## Films with (100) faces: mean nearest-neighbour distance and surface energy

We used UPET 0.3.1 with PET-OMat-S to calculate the mean nearest-neighbour distance and surface energy of 14 films with (100) faces. The table shows what came out.

```json
[
  {"crystal": "YVAl6(100)", "crystal structure": "I4mm", "film": "8.0 Å", "mean nearest-neighbour distance (Å)": 2.71, "surface energy (J/m²)": 1.2},
  {"crystal": "Hf2GaSi(100)", "crystal structure": "Pmn2_1", "film": "3.7 Å", "mean nearest-neighbour distance (Å)": 2.65, "surface energy (J/m²)": 1.9},
  {"crystal": "Nb3Ga2(100)", "crystal structure": "P4/mbm", "film": "10.4 Å", "mean nearest-neighbour distance (Å)": 2.62, "surface energy (J/m²)": 2.4},
  {"crystal": "Zr2InCo2(100)", "crystal structure": "P4/mbm", "film": "7.1 Å", "mean nearest-neighbour distance (Å)": 2.59, "surface energy (J/m²)": 1.6},
  {"crystal": "PtRu(100)", "crystal structure": "Pmn2_1", "film": "5.4 Å", "mean nearest-neighbour distance (Å)": 2.56, "surface energy (J/m²)": 2.4},
  {"crystal": "LaNi2Ge2(100)", "crystal structure": "I4/mmm", "film": "8.3 Å", "mean nearest-neighbour distance (Å)": 2.48, "surface energy (J/m²)": 1.1},
  {"crystal": "Co2Cu4Ag(100)", "crystal structure": "C2/m", "film": "15.8 Å", "mean nearest-neighbour distance (Å)": 2.47, "surface energy (J/m²)": 1.8},
  {"crystal": "Ni3Pd(100)", "crystal structure": "Pmmn", "film": "4.1 Å", "mean nearest-neighbour distance (Å)": 2.46, "surface energy (J/m²)": 1.7},
  {"crystal": "LaFeSi(100)", "crystal structure": "P4/nmm", "film": "8.1 Å", "mean nearest-neighbour distance (Å)": 2.45, "surface energy (J/m²)": 1.2},
  {"crystal": "FeCoPd(100)", "crystal structure": "I4mm", "film": "4.3 Å", "mean nearest-neighbour distance (Å)": 2.42, "surface energy (J/m²)": 1.9},
  {"crystal": "CoNiSi4(100)", "crystal structure": "Pmmn", "film": "7.6 Å", "mean nearest-neighbour distance (Å)": 2.31, "surface energy (J/m²)": 1.5},
  {"crystal": "Nb3MoCN2(100)", "crystal structure": "I4mm", "film": "6.5 Å", "mean nearest-neighbour distance (Å)": 2.11, "surface energy (J/m²)": 1.3},
  {"crystal": "HfTiN2(100)", "crystal structure": "C2/m", "film": "13.9 Å", "mean nearest-neighbour distance (Å)": 2.10, "surface energy (J/m²)": 2.4},
  {"crystal": "TiVO4(100)", "crystal structure": "Cmmm", "film": "13.0 Å", "mean nearest-neighbour distance (Å)": 1.87, "surface energy (J/m²)": 0.3}
]
```

Looking at the mean nearest-neighbour distance, the two ends are YVAl6(100) (2.71 Å) and TiVO4(100) (1.87 Å). In this table we could not see any clear relation between the mean nearest-neighbour distance and the surface energy. If we only looked at the mean nearest-neighbour distance, Nb3MoCN2(100) and HfTiN2(100) would seem alike (2.11 Å and 2.10 Å), but the surface energy separates them clearly (1.3 J/m² against 2.4 J/m²).